Crystals that contain nitrogen, calculated density and volume per atom

The table below gives the density and volume per atom of 13 crystals that contain nitrogen, which I calculated with r2SCAN in GPAW.

| crystal | density (g/cm³) | volume per atom (Å³) |
|---|---|---|
| ZrTa5CN5 (P3m1) | 13.7 | 10.91 |
| Zr2HfW3N6 (P3) | 11.9 | 11.62 |
| ZrHf2Ti2N5 (Imm2) | 9.3 | 10.97 |
| Co3InN (Pm-3m) | 9.0 | 11.22 |
| VMoN2 (P-3m1) | 7.8 | 9.31 |
| GaInN2 (P3m1) | 6.5 | 13.57 |
| ScInN2 (Cmmm) | 6.5 | 12.03 |
| Zn3MoN4 (P2_1) | 5.9 | 12.33 |
| Ga3InAs2N2 (Pm) | 5.8 | 17.91 |
| Ba2CdN2 (I4/mmm) | 5.7 | 24.24 |
| Ge3N4 (P6_3/m) | 5.2 | 12.41 |
| Sc3InN (Pm-3m) | 4.9 | 17.70 |
| Al2AsN (P4/mmm) | 4.4 | 13.59 |

The density is highest for ZrTa5CN5 and lowest for Al2AsN. I see a general tendency for the density to decrease as the volume per atom increases.

Zr2HfW3N6 goes against this. Its volume per atom is larger than that of VMoN2 (11.62 Å³ against 9.31 Å³), yet its density is higher (11.9 g/cm³ against 7.8 g/cm³). Zr2HfW3N6 is denser than VMoN2 even though its volume per atom is larger. The reason is that its atoms are heavier on average, 83.04 u against 43.73 u, and density is the mean atomic mass divided by the volume per atom.